The following table summarises the shear modulus and minimum optical phonon frequency of 8 crystals of four elements, each calculated with PBEsol as implemented in the unnamed plane-wave code.

| crystal | shear modulus (GPa) | min. optical phonon at Γ (cm⁻¹) |
|---|---|---|
| VW2CN2 (Amm2) | 250.58 | 139 |
| ZrHfMo4N6 (P312) | 214.88 | 154 |
| ZrHfTiN3 (P3m1) | 171.51 | 130 |
| LaLuY2O6 (Pm) | 43.08 | 81 |
| ZnSi2SnO7 (C2) | 38.20 | 41 |
| In3SbAsP (Imm2) | 25.05 | 40 |
| Mg3Hg3Te4Se2 (P3m1) | 13.13 | 14 |
| Mn2FeAs6C6 (P-31m) | 5.42 | 19 |

- Among the crystals in the table, ZrHfMo4N6 has the highest minimum optical phonon frequency (154 cm⁻¹) and Mg3Hg3Te4Se2 has the lowest minimum optical phonon frequency (14 cm⁻¹).
- In most cases, a higher shear modulus goes together with a higher minimum optical phonon frequency.
- VW2CN2 is an exception to this trend: its shear modulus is higher than that of ZrHfMo4N6 (250.58 GPa against 214.88 GPa), yet its minimum optical phonon frequency is lower (139 cm⁻¹ against 154 cm⁻¹).
- The mean minimum optical phonon frequency is 141 cm⁻¹ for the 3 crystals that contain nitrogen and 39 cm⁻¹ for all other entries.